## Nitrogen vacancies in crystals that contain oxygen: gap between filled and empty levels, defect formation energy and outward shift of the neighbours

Below are 8 nitrogen vacancies in crystals that contain oxygen with their gap between filled and empty levels, defect formation energy and outward shift of the neighbours. I computed every value in VASP at the PBEsol level.

```
crystal,crystal structure,defect,gap between filled and empty levels (eV),defect formation energy (eV),mean outward shift of neighbours (Å)
Na2LiN3O6,Imm2,"N vacancy (2-fold site), cell of 23 atoms",0.339,1.459,-0.458
NaNO3,R-3c,"N vacancy, cell of 39 atoms",1.114,3.041,-0.362
LiNO3,R-3c,"N vacancy, cell of 39 atoms",1.059,2.960,-0.361
Ba3Si6N4O9,P3,"N vacancy (site 1 of 2), cell of 43 atoms",0.000,6.193,-0.094
Li14P2N6O3,P-3,"N vacancy, cell of 24 atoms",0.187,4.305,-0.049
Al3NO3,R-3m,"N vacancy, cell of 55 atoms",0.209,6.099,-0.004
ZrHfN2O,Cm,"N vacancy (site 4 of 6), cell of 29 atoms",0.000,3.650,0.053
Hf2N2O,I4/mmm,"N vacancy, cell of 24 atoms",0.000,4.426,0.061
```

The gap between filled and empty levels and the outward shift of the neighbours tend to run against each other: where the gap between filled and empty levels is larger, the outward shift of the neighbours is mostly smaller. Against this tendency, the outward shift of the neighbours of the N vacancy in Al3NO3 (−0.004 Å) is larger than that of the N vacancy in Ba3Si6N4O9 (−0.094 Å), although the N vacancy in Al3NO3 has a larger gap between filled and empty levels (0.209 eV against 0.000 eV). I treat every defect as neutral, and the energies are given for exchange of atoms with the pure elements.